**Calculated substitution energy and distance to the site's neighbours for indium-doped crystals that contain ruthenium**

We calculated the substitution energy and distance to the site's neighbours for 8 indium-doped crystals that contain ruthenium, using PBEsol in the unnamed plane-wave code, and collected the results in the table that follows.

```
crystal   crystal structure                      defect  substitution energy (eV)  mean distance to neighbours (Å)
BaRuO3             P6_3/mmc  In-doped, cell of 40 atoms                      -0.5                             2.14
AlRu              CsCl type  In-doped, cell of 32 atoms                       1.0                             2.74
Al2Ru                  Fddd  In-doped, cell of 48 atoms                       1.6                             2.71
Al3Ru2               I4/mmm  In-doped, cell of 45 atoms                       1.8                             2.82
Al3Rh2Ru             P4/mmm  In-doped, cell of 24 atoms                       1.9                             2.65
TiAl5Ru6               Cmmm  In-doped, cell of 36 atoms                       1.9                             2.66
IrRuSi2              P4/mmm  In-doped, cell of 32 atoms                       3.6                             2.84
CaRuO3               P6_322  In-doped, cell of 30 atoms                       3.9                             2.25
```

Of all the crystals here, the distance to the site's neighbours is largest for In-doped IrRuSi2 (2.84 Å) and smallest for In-doped BaRuO3 (2.14 Å). Knowing the distance to the site's neighbours of a crystal here doesn't tell you much about its substitution energy, since the two aren't related in any obvious way. In-doped Al3Ru2 and In-doped IrRuSi2 have nearly the same distance to the site's neighbours, 2.82 Å and 2.84 Å, yet their substitution energies are clearly apart, at 1.8 eV and 3.6 eV.

Here the defects carry no charge, and their energies assume atoms are exchanged with the pure elements.